## Table of surface energy and mean nearest-neighbour distance: films with (10-10) faces

The surface energy and mean nearest-neighbour distance below were calculated for 14 films with (10-10) faces with PBEsol, using the unnamed code.

| crystal | crystal structure | film | surface energy (J/m²) | mean nearest-neighbour distance (Å) |
|---|---|---|---|---|
| Ni2Cu7(10-10) | P-31m | 11.2 Å | 2.2 | 2.439 |
| Ni(10-10) | hcp | 16.9 Å | 2.3 | 2.421 |
| TaNbC2(10-10) | R-3m | 5.4 Å | 3.6 | 2.042 |
| InAs(10-10) | wurtzite | 18.7 Å | 0.5 | 2.615 |
| Co(10-10) | hcp | 10.6 Å | 2.7 | 2.413 |
| IrRu(10-10) | P-3m1 | 9.4 Å | 3.2 | 2.605 |
| Y2CO(10-10) | R-3m | 6.0 Å | 2.2 | 2.219 |
| Co3Ni2Ir(10-10) | P-3m1 | 8.8 Å | 2.6 | 2.414 |
| K2TiF6(10-10) | P-3m1 | 19.8 Å | 0.2 | 2.068 |
| MgZnO2(10-10) | R-3m | 5.2 Å | 1.8 | 1.912 |
| Nb2AlC(10-10) | P6_3/mmc | 10.7 Å | 3.1 | 2.300 |
| Zr2InC(10-10) | P6_3/mmc | 8.7 Å | 2.3 | 2.442 |
| NbS(10-10) | NiAs type | 11.3 Å | 1.1 | 2.433 |
| ZnO(10-10) | wurtzite | 5.6 Å | 0.9 | 1.871 |

The mean nearest-neighbour distance is largest for InAs(10-10), at 2.615 Å, and smallest for ZnO(10-10), at 1.871 Å. In this table, mean nearest-neighbour distance and surface energy show no clear relation.